## Calculated band gap and formation energy of crystals that contain scandium

This entry collects band gap and formation energy for 11 crystals that contain scandium. The values come from PBE calculations carried out in Quantum ESPRESSO 7.5. Unlike the other columns, the mean atomic mass is fixed by the formula and was not calculated.

```
crystal      structure  mean atomic mass (u)  band gap (eV)  formation energy (eV/atom)
Sc2Tl         P6_3/mmc                  98.1          0.000                      −0.270
ScMn3Fe3Sn6       P6mm                  83.8          0.000                      −0.101
Sc5Ru3        P6_3/mcm                  66.0          0.000                      −0.430
ScVGe4            F222                  64.4          0.000                      −0.279
YSc3In2N6         Pmm2                  44.8          1.122                      −1.094
Sc2Zn2P2C        P-6m2                  42.1          0.000                      −0.526
Sc2AlInN4         C2/m                  36.0          1.631                      −1.080
ScGaN2           P-4m2                  35.7          1.853                      −0.969
YSc6AlN8          Pmm2                  31.1          0.160                      −1.741
ScAsO4        I4_1/amd                  30.6          3.457                      −2.170
Sc3AlN4           Pmmm                  27.2          0.351                      −1.677
```

Where the band gap is larger, the formation energy is usually lower, although the relation is not strict. Compare ScGaN2 and YSc6AlN8: the band gap is larger for ScGaN2 (1.853 eV as opposed to 0.160 eV), yet the formation energy of ScGaN2 is higher, at −0.969 eV/atom against −1.741 eV/atom. Another exception is Sc2AlInN4, whose band gap of 1.631 eV is larger than the 0.351 eV of Sc3AlN4, while its formation energy of −1.080 eV/atom is nonetheless higher than that of Sc3AlN4, which is −1.677 eV/atom.